Calculated mean nearest-neighbour distance, density, formation energy and band gap of crystals that contain lead

Calculated values (PBEsol, CP2K) of the mean nearest-neighbour distance, density, formation energy and band gap are listed for 15 crystals that contain lead.

| crystal | mean nearest-neighbour distance (Å) | density (g/cm³) | formation energy (eV/atom) | band gap (eV) |
|---|---|---|---|---|
| Cs2SnPbCl6 (P4/mmm) | 3.03 | 3.76 | −1.551 | 1.122 |
| KPb2Br5 (I4/mcm) | 3.06 | 5.63 | −1.322 | 2.835 |
| SnPbPCl (R3m) | 2.92 | 5.97 | −0.453 | 0.000 |
| Zn2PbTe2Se (Cm) | 2.64 | 6.05 | −0.305 | 0.287 |
| SrZr2PbO6 (Amm2) | 2.14 | 6.56 | −2.948 | 3.438 |
| Pb2SbI (P3m1) | 3.18 | 6.65 | −0.277 | 0.253 |
| Sn3PbTe4 (Pm-3m) | 3.21 | 6.75 | −0.326 | 0.000 |
| TaPbP2Cl (Ima2) | 2.50 | 7.09 | −0.379 | 0.000 |
| Pb4SeS3 (Pmmm) | 3.00 | 7.56 | −0.604 | 0.147 |
| SrZrHfPbO6 (R3m) | 2.15 | 7.73 | −3.023 | 3.483 |
| ZrTi2Pb3O9 (Pmm2) | 2.04 | 7.82 | −2.454 | 2.007 |
| ZrSn2Pb3O9 (Cm) | 2.13 | 8.39 | −1.704 | 2.638 |
| NbInPb2O6 (P4/mmm) | 2.16 | 8.52 | −1.734 | 0.830 |
| Sn2Pb3O7 (I4/mmm) | 2.20 | 8.92 | −1.263 | 1.403 |
| ZrHf2Pb3O9 (Cmmm) | 2.21 | 9.59 | −2.601 | 2.321 |

Average band gap of the 5 crystals that contain zirconium: 2.777 eV. Of the others: 0.688 eV. Band gap and formation energy mostly run opposite: a larger band gap usually means a lower formation energy.

KPb2Br5 and ZrTi2Pb3O9 go against this. KPb2Br5 has the larger band gap (2.835 eV against 2.007 eV), yet its formation energy is higher: −1.322 eV/atom against −2.454 eV/atom. Another exception follows from the values. Band gap: Zn2PbTe2Se 0.287 eV, SnPbPCl 0.000 eV. Formation energy: Zn2PbTe2Se −0.305 eV/atom, SnPbPCl −0.453 eV/atom. Thus Zn2PbTe2Se has the larger band gap of the two, while its formation energy is higher.

With PBEsol, calculated band gaps tend to fall below measured values.